### Electron affinity, ionisation energy and band gap in films that contain gallium, computed values

Each row is one of 9 films that contain gallium. The columns give the electron affinity, ionisation energy and band gap. These are calculated values (r2SCAN, VASP). Before these calculations, the structures were relaxed with a different method, PBE.

```json
[
  {"crystal": "CaGa2As2(11-20)", "crystal structure": "R-3m", "film": "8.1 Å", "electron affinity (eV)": 3.369, "ionisation energy (eV)": 3.86, "band gap (eV)": 0.49},
  {"crystal": "GaAlSb2(11-20)", "crystal structure": "R3m", "film": "6.6 Å", "electron affinity (eV)": 4.704, "ionisation energy (eV)": 4.97, "band gap (eV)": 0.26},
  {"crystal": "GaIn5As6(010)", "crystal structure": "Cm", "film": "6.5 Å", "electron affinity (eV)": 4.286, "ionisation energy (eV)": 5.11, "band gap (eV)": 0.82},
  {"crystal": "AlGa2SbAs2(010)", "crystal structure": "Cm", "film": "8.4 Å", "electron affinity (eV)": 3.961, "ionisation energy (eV)": 5.18, "band gap (eV)": 1.22},
  {"crystal": "Ga2In3P5(100)", "crystal structure": "I-4m2", "film": "6.1 Å", "electron affinity (eV)": 4.659, "ionisation energy (eV)": 5.38, "band gap (eV)": 0.72},
  {"crystal": "Ga3As2N(100)", "crystal structure": "Imm2", "film": "3.8 Å", "electron affinity (eV)": 3.500, "ionisation energy (eV)": 5.70, "band gap (eV)": 2.20},
  {"crystal": "Al2GaP3(010)", "crystal structure": "Imm2", "film": "5.8 Å", "electron affinity (eV)": 4.941, "ionisation energy (eV)": 5.79, "band gap (eV)": 0.85},
  {"crystal": "Al2Ga3P5(11-20)", "crystal structure": "R3m", "film": "7.8 Å", "electron affinity (eV)": 4.176, "ionisation energy (eV)": 5.81, "band gap (eV)": 1.63},
  {"crystal": "NbGaO4(100)", "crystal structure": "Cmmm", "film": "13.1 Å", "electron affinity (eV)": 6.194, "ionisation energy (eV)": 7.61, "band gap (eV)": 1.42}
]
```

GaAlSb2(11-20) has the smallest band gap of all entries. Ga3As2N(100) has the largest band gap. Compare the ionisation energy and band gap columns. Mostly, where the ionisation energy is higher, the band gap is larger too. The trend is not strict. For NbGaO4(100) the ionisation energy is 7.61 eV, for Ga3As2N(100) it is 5.70 eV. So NbGaO4(100) has the higher ionisation energy. But the band gap of NbGaO4(100) (1.42 eV) is smaller than that of Ga3As2N(100) (2.20 eV). Ga3As2N(100) and Al2GaP3(010) have almost the same ionisation energy, 5.70 eV and 5.79 eV. Their band gap differs clearly: 2.20 eV for Ga3As2N(100), 0.85 eV for Al2GaP3(010).